For 8 crystals that contain barium, the birefringence and mean nearest-neighbour distance were calculated with PBEsol, using the unnamed code. The results are given in the table below.

| crystal | structure | birefringence, extraordinary less ordinary index | mean nearest-neighbour distance (Å) |
|---|---|---|---|
| BaSr3Te4 | Pm-3m | 0.000 | 3.3514 |
| BaZrS3 | cubic perovskite | 0.000 | 2.6946 |
| Ba2HfO4 | I4/mmm | 0.032 | 2.2320 |
| Ba2LuSbO6 | Fm-3m | 0.000 | 2.2035 |
| BaCaZr2O6 | I-42m | 0.034 | 2.1912 |
| Ba4Ta2O9 | P6_3/m | -0.124 | 2.1437 |
| BaGa2O4 | P6_322 | -0.017 | 1.9780 |
| Ba3As2O8 | R-3m | 0.022 | 1.9130 |

The birefringence is highest for BaCaZr2O6, at 0.034, and lowest for Ba4Ta2O9, at -0.124. No clear connection between the mean nearest-neighbour distance and the birefringence can be seen among these crystals.